# Minimum direct gaps for a set of crystals that contain phosphorus

For 9 crystals that contain phosphorus, the minimum direct gaps were calculated with Quantum ESPRESSO at the WC level and are given in the table. Before the calculations, the structures were relaxed using r2SCAN. Values of the mean atomic mass follow from the composition and were not obtained from the calculations.

<table>
<tr><th>crystal</th><th>minimum direct gap (eV)</th><th>mean atomic mass (u)</th></tr>
<tr><td>P3N5 (Imm2)</td><td>3.28</td><td>20.37</td></tr>
<tr><td>Ga3As2P (I-4m2)</td><td>0.74</td><td>65.00</td></tr>
<tr><td>Ga5As4P (Cm)</td><td>0.57</td><td>67.93</td></tr>
<tr><td>Al3InP4 (I-42m)</td><td>1.60</td><td>39.96</td></tr>
<tr><td>AlBP2 (P3m1)</td><td>0.85</td><td>24.93</td></tr>
<tr><td>CdSnP2 (I-42d)</td><td>0.27</td><td>73.27</td></tr>
<tr><td>CdGeP2 (I-42d)</td><td>0.69</td><td>61.75</td></tr>
<tr><td>B3SbAsP (P3m1)</td><td>1.45</td><td>43.35</td></tr>
<tr><td>Al3SbAsP (P3m1)</td><td>0.65</td><td>51.43</td></tr>
</table>

There is a tendency for the minimum direct gap to be smaller in crystals whose mean atomic mass is higher. Ga3As2P has a higher mean atomic mass than Al3SbAsP (65.00 u against 51.43 u), but its minimum direct gap is larger (0.74 eV against 0.65 eV). The largest minimum direct gap in the table is that of P3N5, 3.28 eV, and the smallest is that of CdSnP2, 0.27 eV.